## Crystals that contain nickel: net spin moment per atom, density and mean nearest-neighbour distance

This table summarizes net spin moment per atom, density and mean nearest-neighbour distance of 13 crystals that contain nickel, as computed at the PBEsol level with the unnamed plane-wave code. The formula alone determines the mean atomic mass listed in the table.

```
crystal                net moment per atom (μB)  mean atomic mass (u)  density (g/cm³)  mean nearest-neighbour distance (Å)
MgNiO2 (R-3m)                               0.5                 28.75            5.248                                2.088
FeNiB (Ima2)                                0.7                 41.78            8.047                                2.112
Al2FeNi5 (I4/mmm)                           0.5                 50.41            7.556                                2.487
FeNi (Pmmn)                                 1.6                 57.27            8.791                                2.435
Fe6Co5Ni (Cmmm)                             2.1                 57.37            8.669                                2.418
MnFe2Co3Ni2 (Pmmm)                          1.7                 57.60            8.829                                2.431
TiTaAl3Co6Ni (Pmm2)                         0.3                 60.17            8.308                                2.462
TiNiBi2S6 (R3)                              0.2                 71.69            5.854                                2.428
FeNi6Pt (Fm-3m)                             0.9                 75.39           11.183                                2.511
Co3Ni3Ir (R3m)                              1.0                 77.87           11.560                                2.451
CoNiPd2 (R3m)                               0.8                 82.62           10.779                                2.543
Co4NiAg2Pt (P4/mmm)                         1.0                 88.16           11.482                                2.544
TbNiSb (half-Heusler)                       2.0                113.13            9.149                                2.715
```

- The data show a tendency for mean nearest-neighbour distance to be larger where mean atomic mass is higher.
- Compared with Al2FeNi5, TiNiBi2S6 has a higher mean atomic mass (71.69 u versus 50.41 u) and yet a smaller mean nearest-neighbour distance (2.428 Å versus 2.487 Å).
- We find the smallest mean nearest-neighbour distance for MgNiO2, 2.088 Å, and the largest for TbNiSb, 2.715 Å.